Calculated change in volume per atom and substitution energy of point defects in crystals that contain silicon

For 8 point defects in crystals that contain silicon, the change in volume per atom and substitution energy were calculated with UPET at the PET-OMat-S level and are given in the table.

| crystal | crystal structure | defect | change in volume (%) | substitution energy (eV) |
|---|---|---|---|---|
| Si5Ge | P-3m1 | In-doped, cell of 48 atoms | 1.09 | 1.28 |
| SiC | P6_3mc | In-doped, cell of 32 atoms | 3.31 | 4.26 |
| TiSiC2 | Cm | N-doped, cell of 40 atoms | −0.60 | −3.06 |
| Si9Ge | I-4 | P-doped, cell of 30 atoms | −0.71 | 0.09 |
| PdPt5Si3 | C2 | Co-doped, cell of 36 atoms | −1.15 | 0.43 |
| SiO2 | P4_12_12 | Ge-doped, cell of 24 atoms | 0.00 | 3.69 |
| CoNi3Si8 | Cmmm | As-doped, cell of 24 atoms | 2.01 | 0.94 |
| ZnSiP2 | I-42d | Sb-doped, cell of 40 atoms | 2.26 | 3.03 |

Crystals with a larger change in volume per atom mostly also have a higher substitution energy. One exception is N-doped TiSiC2. Its change in volume per atom is larger than that of Co-doped PdPt5Si3 (−0.60 % against −1.15 %), but its substitution energy, −3.06 eV, is lower than that of Co-doped PdPt5Si3, 0.43 eV. The change in volume per atom is largest for In-doped SiC (3.31 %) and smallest for Co-doped PdPt5Si3 (−1.15 %). The defects are neutral, and their energies are for atoms exchanged with the pure elements.